Below are the formation energy and maximum atomic spin moment of 10 crystals that contain oxygen, all calculated with PBE+U in VASP.

\begin{tabular}{lrrr}
\hline
crystal & structure & formation energy (eV/atom) & max. spin moment of an atom (μB) \\
\hline
FeAuO3 & Cm & -0.893 & 4.23 \\
MnCoPt2O6 & Cmmm & -1.252 & 4.62 \\
RbNa7Co2O6 & C2/m & -1.485 & 2.56 \\
K5VFe2O6 & I-42d & -1.708 & 3.65 \\
Fe5PO8 & C2 & -1.724 & 3.86 \\
VAlCo3O6 & Cm & -1.909 & 2.65 \\
Ba2CoGe2O7 & P-42\_1m & -2.515 & 2.70 \\
VInSi2O6 & C2/c & -2.628 & 1.93 \\
V2AlO5 & Cmcm & -2.757 & 1.53 \\
Ba3VO4F & I4/mcm & -3.053 & 1.82 \\
\hline
\end{tabular}

Broadly speaking, a crystal with a larger maximum atomic spin moment also has a higher formation energy, but the pattern is not strict. Against this, Fe5PO8 has a larger maximum atomic spin moment than RbNa7Co2O6 (3.86 μB against 2.56 μB), while its formation energy is lower: -1.724 eV/atom against -1.485 eV/atom.

These results don't settle which of the crystals can be made. A few of them exist only on paper.